For 6 crystals of two elements, the maximum atomic spin moment and Fermi velocity given below were obtained from PBE+U calculations performed in VASP.

| crystal | structure | max. spin moment of an atom (μB) | mean Fermi velocity (×10⁵ m/s) |
|---|---|---|---|
| HoB2 | P6/mmm | 4.0 | 6.0 |
| FeO | rock salt | 3.8 | 3.2 |
| MnO | P4_2/mmc | 4.6 | 2.9 |
| GdS | rock salt | 6.9 | 8.9 |
| CoO | rock salt | 2.7 | 0.8 |
| HoBi | rock salt | 3.7 | 1.4 |

GdS has the highest Fermi velocity in the table (8.9 ×10⁵ m/s), and CoO the lowest Fermi velocity (0.8 ×10⁵ m/s). Crystals with a higher Fermi velocity tend to have a larger maximum atomic spin moment. HoB2 and MnO run counter to this trend. The Fermi velocity is 6.0 ×10⁵ m/s for HoB2 and 2.9 ×10⁵ m/s for MnO, whereas the maximum atomic spin moment is 4.0 μB and 4.6 μB, so that the maximum atomic spin moment of HoB2 is smaller despite its higher Fermi velocity.